## Calculated mean nearest-neighbour distance, Fermi velocity and maximum atomic spin moment of crystals of two elements

The table below gives calculated mean nearest-neighbour distance, Fermi velocity and maximum atomic spin moment for 13 crystals of two elements, obtained with r2SCAN as implemented in VASP 6.6.1.

```
crystal,mean nearest-neighbour distance (Å),mean Fermi velocity (×10⁵ m/s),max. spin moment of an atom (μB)
SmCd (CsCl type),3.36,1.0,5.417
TbTe (rock salt),3.13,0.8,5.522
TmP (rock salt),2.81,1.2,1.667
CrIr3 (Cu3Au type),2.70,5.8,2.504
NiPd (R-3m),2.62,5.0,0.995
ScNi3 (Cu3Au type),2.60,2.6,0.297
FeCu (WC type),2.52,4.7,2.843
NiPt2 (fluorite),2.48,3.3,1.128
FeNi3 (P4/mmm),2.47,3.2,2.931
CoNi (CsCl type),2.42,3.7,1.977
FeO (rock salt),2.13,3.3,3.678
VC (WC type),2.11,3.7,0.784
GdC2 (I4/mmm),1.69,8.4,6.762
```

Sorting by Fermi velocity does not bring the values of maximum atomic spin moment into any recognisable order. Of the crystals in the table, 5 contain nickel. Their mean maximum atomic spin moment is 1.466 μB, whereas the others average 3.647 μB.